Below you will find 13 crystals of three elements. Their maximum atomic spin moment, formation energy and volume per atom were calculated with PBE+U, and VASP was the program used. Strictly speaking, the mean atomic mass is not a result of these calculations but a value that follows from the formula.

```
crystal,max. spin moment of an atom (μB),formation energy (eV/atom),mean atomic mass (u),volume per atom (Å³)
ScNiF5 (Cmcm),1.86,-3.346,28.38,14.15
NiSb2F12 (I-42d),1.87,-2.556,35.35,16.06
Co3AsO7 (R3m),2.98,-1.346,33.06,11.91
Li6MnO5 (I4mm),3.05,-2.083,14.71,8.72
Mn3Cu3O8 (R-3m),3.68,-1.476,34.53,10.74
Mn3WO6 (P-1),4.61,-2.144,44.46,12.52
Eu2Co3Ge5 (Ibam),6.67,-0.402,84.39,17.41
EuGa4Pt4 (P6_3/mmc),6.70,-0.653,134.57,19.12
EuGa3Ni2 (Cmcm),6.73,-0.492,79.75,17.15
Eu5Mn2Si6 (R-3m),6.87,-0.084,79.86,25.25
Gd4Ru7Ge6 (Im-3m),6.89,-0.539,104.25,17.60
GdCo9Si4 (I4/mcm),6.93,-0.482,57.14,12.15
Gd5AlGa2 (I4/mcm),7.12,-0.386,119.08,26.41
```

Next, compare formation energy and maximum atomic spin moment. In this table, a higher formation energy usually goes along with a larger maximum atomic spin moment. Not every pair follows it. Compare Co3AsO7 and Mn3WO6: the formation energy of Co3AsO7 is -1.346 eV/atom, that of Mn3WO6 is -2.144 eV/atom, but for the maximum atomic spin moment we find 2.98 μB for Co3AsO7 and 4.61 μB for Mn3WO6, so the maximum atomic spin moment of Co3AsO7 is smaller. A second exception appears when we compare Eu2Co3Ge5 with Gd4Ru7Ge6. Of the two, Eu2Co3Ge5 has the higher formation energy (-0.402 eV/atom against -0.539 eV/atom), yet its maximum atomic spin moment is smaller than that of Gd4Ru7Ge6 (6.67 μB against 6.89 μB).